**Table of defect formation energy and outward shift of the neighbours for point defects in crystals that contain antimony**

Calculations with PBEsol in VASP give the defect formation energy and outward shift of the neighbours listed below for 10 point defects in crystals that contain antimony.

```
crystal     crystal structure                                                       defect  defect formation energy (eV)  mean outward shift of neighbours (Å)
GaBSb2                    R3m                           Ga-on-B antisite, cell of 28 atoms                         -1.57                                  0.26
GaIn2SbAs2               P3m1  Sb-on-Ga antisite (next to 3 As and 1 Sb), cell of 36 atoms                          1.34                                  0.22
Pt4Bi7Sb                   R3           Sb-on-Pt antisite (next to 6 Bi), cell of 24 atoms                          1.84                                  0.20
AlB2Sb2As                P3m1                          Sb-on-As antisite, cell of 24 atoms                          1.37                                  0.11
ZnSb2O6              P4_2/mnm                                 Zn vacancy, cell of 35 atoms                          6.78                                  0.02
MnNiSb           half-Heusler                                 Ni vacancy, cell of 23 atoms                          1.26                                 -0.06
Ni3Pt3Sb2               P-4m2         Sb vacancy (next to 4 Ni and 8 Pt), cell of 31 atoms                          0.60                                 -0.06
BiSb3Te6                    –     Sb-on-Te antisite (site 2 of 6), sheet, cell of 20 atoms                          0.88                                 -0.08
In3Sb2As                P-3m1           As-on-In antisite (next to 6 Sb), cell of 24 atoms                          0.14                                 -0.09
IrSb3                    Im-3                          Ir-on-Sb antisite, cell of 32 atoms                          4.35                                 -0.15
```

In this set of crystals, the defect formation energy does not follow the outward shift of the neighbours in any recognizable way. The defect energies are for neutral defects, with atoms exchanged with the pure elements.